I calculated the band gap and maximum zone-centre phonon frequency without LO shift of 6 crystals that contain rubidium with PBE in the unnamed code, and the table below lists the results. Unlike the other columns, the mean atomic mass is not computed but read off the formula.

| crystal | band gap (eV) | mean atomic mass (u) | max. phonon at Γ, no LO shift (cm⁻¹) |
|---|---|---|---|
| RbYAg8 (C2/m) | 0.0 | 103.73 | 158 |
| Rb2SnO2 (P2_12_12_1) | 2.2 | 64.33 | 571 |
| RbKCd2O3 (R-3m) | 0.0 | 56.77 | 657 |
| RbLuTi2O6 (Amm2) | 2.5 | 45.22 | 725 |
| RbLiTa2O6 (R32) | 2.3 | 55.03 | 888 |
| Rb2PtC2 (P-3m1) | 1.1 | 78.01 | 1776 |

Crystals with a higher mean atomic mass mostly have a smaller band gap, though not in every case. Compare Rb2PtC2 and RbKCd2O3. The mean atomic mass of Rb2PtC2 is higher (78.01 u against 56.77 u), and still its band gap is larger (1.1 eV against 0.0 eV).